Here are 7 point defects in crystals that contain germanium. For each one we give the outward shift of the neighbours, maximum shift of a host atom and defect formation energy, calculated with MACE-MPA-0 in MACE 0.3.16.

```
crystal	crystal structure	defect	mean outward shift of neighbours (Å)	max. shift of a host atom (Å)	defect formation energy (eV)
Si3Ge3N8	Imm2	N vacancy (site 3 of 4), cell of 27 atoms	-0.04	0.65	3.989
Si3Ge4Sn	Amm2	Si-on-Sn antisite, −2% biaxial strain in the (001) plane, cell of 32 atoms	-0.18	0.20	-0.343
Si5Ge4Sn	Imm2	Si-on-Sn antisite, cell of 50 atoms	-0.19	0.20	-0.247
Si5Ge7	Cm	Ge vacancy (site 2 of 7), cell of 23 atoms	-0.23	0.36	2.452
SiGe5AsP5	–	P vacancy (site 2 of 5), sheet, cell of 35 atoms	-0.23	0.41	1.869
SiGe	Cm	Ge vacancy (site 6 of 6), cell of 35 atoms	-0.23	0.32	2.606
Si14GeSn	P-42m	Si vacancy (site 1 of 5), cell of 31 atoms	-0.25	0.61	2.311
```

Compare the defect formation energy with the maximum shift of a host atom. On the whole, a higher defect formation energy comes with a larger maximum shift of a host atom. Take the Ge vacancy in SiGe and the P vacancy in SiGe5AsP5. The defect formation energy of the Ge vacancy in SiGe is higher, 2.606 eV against 1.869 eV. But its maximum shift of a host atom is smaller, 0.32 Å against 0.41 Å. The defect energies are for neutral defects, with atoms exchanged with the pure elements.